Below are calculated values of elastic constant C12, electronic permittivity, elastic constant C44 and transverse speed of sound for 17 crystals of space group R-3m. All calculations used PBEsol in VASP.

```
crystal,C12 (GPa),electronic relative permittivity,C44 (GPa),transverse speed of sound (km/s)
NaInF4,66.95,2.353,31,2.41
KICl2,13.63,3.507,7,1.07
Tl2BrCl,14.46,5.027,15,1.07
Li4IN,29.65,5.050,25,2.76
KCu3O2,88.73,5.229,5,1.22
NaYS2,29.10,5.391,27,3.10
Sr2PBr,19.61,5.697,20,2.30
MgGeN2,114.99,6.227,131,5.28
MgGeO2,78.73,6.551,55,3.66
SiGe5N8,126.69,6.559,156,5.39
RbScSe2,22.81,6.738,28,2.43
LiInS2,35.93,6.867,29,2.93
RbLuTe2,15.53,6.944,21,1.75
SrMgTe2,27.05,7.428,27,2.15
ScAuO2,76.76,7.627,18,2.27
LaTlSe2,23.21,8.148,26,1.76
MgZrN2,100.08,8.819,98,4.99
```

The 3 crystals that contain germanium have a mean transverse speed of sound of 4.78 km/s. The others average 2.30 km/s. As a rule, the elastic constant C44 is higher for the crystals whose transverse speed of sound is higher. One exception is NaYS2 against NaInF4: NaYS2 has the higher transverse speed of sound (3.10 km/s against 2.41 km/s), yet its elastic constant C44 is lower (27 GPa against 31 GPa).